Crystals that contain potassium: band gap and maximum atomic spin moment

LDA calculations in GPAW supplied the band gap and maximum atomic spin moment of the 8 crystals that contain potassium in the following table. The crystal structures had been relaxed beforehand with PBE.

\begin{tabular}{lrr}
\hline
crystal & band gap (eV) & max. spin moment of an atom (μB) \\
\hline
KHf2FeO6 (Amm2) & 0.4 & 3.80 \\
K6CrIrF12 (R-3m) & 2.1 & 2.69 \\
K6CrRhF12 (R-3m) & 1.5 & 2.69 \\
K2ReCl2F4 (P4/mmm) & 0.0 & 2.39 \\
K2ReBr3Cl3 (R3m) & 0.6 & 2.10 \\
KMnS2 (C2/c) & 0.0 & 1.57 \\
K2RuBr3Cl3 (R3m) & 0.0 & 1.37 \\
KMoAsCl2 (P-6m2) & 0.0 & 1.03 \\
\hline
\end{tabular}

A mean band gap of 1.2 eV is found for the 3 crystals that contain fluorine, and of 0.2 eV for the rest. On the whole, the band gap is larger where the maximum atomic spin moment is larger. An exception is KHf2FeO6: its maximum atomic spin moment is larger than that of K6CrIrF12 (3.80 μB against 2.69 μB), yet its band gap is smaller (0.4 eV against 2.1 eV).